For 15 crystals that contain aluminium, the table reports the transverse speed of sound and formation energy. These are calculated values: VASP was used with PBEsol throughout.

| crystal | transverse speed of sound (km/s) | formation energy (eV/atom) |
|---|---|---|
| Al5GaP2N4 (P31m) | 4.7 | -0.838 |
| Al3GaIr4 (Im-3m) | 2.6 | -0.802 |
| LaAlGe (I4_1md) | 3.0 | -0.743 |
| ZnAlInSe4 (I-4) | 2.1 | -0.677 |
| SrAl2As2 (P6_3/mmc) | 3.1 | -0.650 |
| Al2CuAgSe4 (I-4) | 2.2 | -0.582 |
| Al6AsP5 (Cm) | 4.1 | -0.549 |
| Al3AsP2 (P3m1) | 3.9 | -0.520 |
| Al3Ir (Cu3Au type) | 2.9 | -0.482 |
| Al3Cu2Ru (P4/mmm) | 3.6 | -0.421 |
| Al4SbAs2P (I-4) | 3.2 | -0.360 |
| Al3GaInAs5 (Cm) | 2.9 | -0.354 |
| Al3SbAs2 (Imm2) | 3.0 | -0.308 |
| Al3GaSb3As (R3m) | 2.7 | -0.160 |
| Al3InSb4 (P-43m) | 2.4 | -0.096 |

Al5GaP2N4 has the highest transverse speed of sound in this set, 4.7 km/s, while ZnAlInSe4 has the lowest, 2.1 km/s. Comparing the transverse speed of sound with the formation energy across the table, no clear pattern appears. The mean transverse speed of sound is 4.0 km/s for the 4 crystals that contain phosphorus and 2.8 km/s for all the others.